The table below lists surface energy and mean nearest-neighbour distance for 9 films with (010) faces that contain ruthenium. All values are calculated, using PET-OMat-S in UPET 0.3.1.

| crystal | crystal structure | film | surface energy (J/m²) | mean nearest-neighbour distance (Å) |
|---|---|---|---|---|
| NbAl2Ru3(010) | Cmmm | 12.7 Å | 2.10 | 2.626 |
| LiLa2RuO6(010) | P2_1/c | 5.8 Å | 1.05 | 1.994 |
| CoIr2Ru(010) | Cm | 6.7 Å | 2.78 | 2.531 |
| Ir5Ru(010) | C2/m | 8.1 Å | 2.86 | 2.618 |
| Zr3Ru2WSi3(010) | Amm2 | 5.9 Å | 2.26 | 2.567 |
| CoNiRu(010) | P2_1/m | 5.1 Å | 2.50 | 2.416 |
| NiRuGe2(010) | Pmn2_1 | 5.6 Å | 1.97 | 2.427 |
| Na2CoRuO4(010) | C2/m | 4.5 Å | 1.05 | 2.048 |
| Ru2AsP(010) | Pmc2_1 | 19.4 Å | 1.85 | 2.309 |

- The mean nearest-neighbour distance ranges from 1.994 Å for LiLa2RuO6(010) to 2.626 Å for NbAl2Ru3(010).
- Crystals with a larger mean nearest-neighbour distance mostly have a higher surface energy as well. It's a tendency, not a rule.
- Compare NbAl2Ru3(010) with CoIr2Ru(010). NbAl2Ru3(010) has a larger mean nearest-neighbour distance (2.626 Å against 2.531 Å). Its surface energy, though, is lower: 2.10 J/m² against 2.78 J/m².
- A similar mean nearest-neighbour distance doesn't mean a similar surface energy. NbAl2Ru3(010) has 2.626 Å and Ir5Ru(010) has 2.618 Å, yet their surface energies are 2.10 J/m² and 2.86 J/m².